Calculated density and formation energy for crystals of space group P2/m that contain tungsten

We look at 8 crystals of space group P2/m that contain tungsten. Their density and formation energy were calculated with PW91. The code was SIESTA 5.4.2. Calculations of this kind leave one question open: can all these crystals be made? Some exist only on paper.

| crystal | density (g/cm³) | formation energy (eV/atom) |
|---|---|---|
| Ta2NbWO8 | 8.982 | −2.475 |
| Ta2NbWS8 | 6.464 | −0.871 |
| Ta2NbWSe8 | 7.951 | −0.494 |
| W3Mo | 16.679 | −0.003 |
| WMo7 | 11.142 | −0.002 |
| ReW6Mo | 17.954 | 0.025 |
| ReW3 | 19.252 | 0.049 |
| Cr7W | 9.280 | 0.114 |

Formation energy and density tend to go together. Where the formation energy is higher, the density is usually higher too. Cr7W and W3Mo are one exception. The formation energy of Cr7W is higher (0.114 eV/atom against −0.003 eV/atom). But its density is lower (9.280 g/cm³ against 16.679 g/cm³). Consider Ta2NbWO8 −2.475 eV/atom, Ta2NbWS8 −0.871 eV/atom, Ta2NbWSe8 −0.494 eV/atom. Here the formation energy increases with each step down the group.